In this section we turn to 7 crystals that contain germanium, whose Fermi velocity, density and volume per atom were calculated with MS2 using VASP and are set out in the table below. The mean atomic mass in the table is not a result of the calculations but follows directly from the chemical formula.

| crystal | structure | mean Fermi velocity (×10⁵ m/s) | density (g/cm³) | volume per atom (Å³) | mean atomic mass (u) |
|---|---|---|---|---|---|
| SiGe | NiAs type | 11.141 | 4.8 | 17.59 | 50.4 |
| Hg2Ge | antifluorite | 9.785 | 11.2 | 23.51 | 157.9 |
| GePb | zinc blende | 8.171 | 7.3 | 31.63 | 139.9 |
| CoRuSiGe | P4mm | 6.212 | 8.9 | 12.21 | 65.2 |
| TaGe | rock salt | 6.105 | 12.1 | 17.42 | 126.8 |
| TiNbGeC | R3m | 4.428 | 6.8 | 13.83 | 56.4 |
| Ni3Ge | Cu3Au type | 1.764 | 9.5 | 10.86 | 62.2 |

The Fermi velocities range from 1.764 ×10⁵ m/s for Ni3Ge up to 11.141 ×10⁵ m/s for SiGe. The volume per atom and the Fermi velocity tend to go together: where the volume per atom is larger, the Fermi velocity is mostly higher as well. The tendency does not hold everywhere. Compared with SiGe, GePb has the larger volume per atom (31.63 Å³ against 17.59 Å³) but a Fermi velocity that is lower, 8.171 ×10⁵ m/s against 11.141 ×10⁵ m/s. A similar volume per atom does not imply a similar Fermi velocity, as SiGe and TaGe show: their volumes per atom of 17.59 Å³ and 17.42 Å³ nearly coincide, while their Fermi velocities are 11.141 ×10⁵ m/s and 6.105 ×10⁵ m/s.